Calculated maximum atomic spin moment and density of states near the Fermi level for films with (100) faces

The maximum atomic spin moment and density of states near the Fermi level given below were computed for 19 films with (100) faces at the PBE level, with SIESTA 5.4.2 used for all runs. The crystal structures had been relaxed beforehand with PBEsol, a different method from the one used here.

```
crystal,crystal structure,film,max. spin moment of an atom (μB),DOS within 0.2 eV of the Fermi level (states/eV per atom)
CaMn2Ge2(100),I4/mmm,3.9 Å,3.37,0.679
Ni5Pd(100),C2/m,15.1 Å,0.81,1.702
TiVO4(100),I-4m2,7.5 Å,1.00,0.354
MnCu2Sn(100),Ama2,8.5 Å,3.77,0.706
FeCoB2(100),Pmn2_1,9.0 Å,2.18,0.584
MnGaNi2(100),I4/mmm,7.5 Å,3.97,0.736
Mn2Cu3(100),C2/m,7.3 Å,4.16,0.776
CsCuBrCl2(100),Cmcm,7.2 Å,0.46,0.620
NbVO4(100),I-4m2,5.8 Å,1.42,0.262
Co3Pd(100),Imm2,6.4 Å,2.03,1.208
CaRuO3(100),Pnma,8.3 Å,1.24,0.506
VO2(100),P4_2/mnm,6.8 Å,1.44,0.382
FeCo4(100),C2/m,3.6 Å,2.74,1.107
FeCo2WP2(100),Pmn2_1,5.4 Å,1.70,0.923
Fe3Co2Ni(100),Cmmm,7.6 Å,3.01,0.902
MnAs(100),Pnma,10.8 Å,3.41,0.502
LiMnAs(100),P4/nmm,7.6 Å,3.26,0.504
FeCo(100),Cmmm,4.2 Å,3.03,1.313
CoAgIr(100),Imm2,5.4 Å,2.10,1.125
```

Within this table, density of states near the Fermi level cannot be predicted from maximum atomic spin moment in any evident way.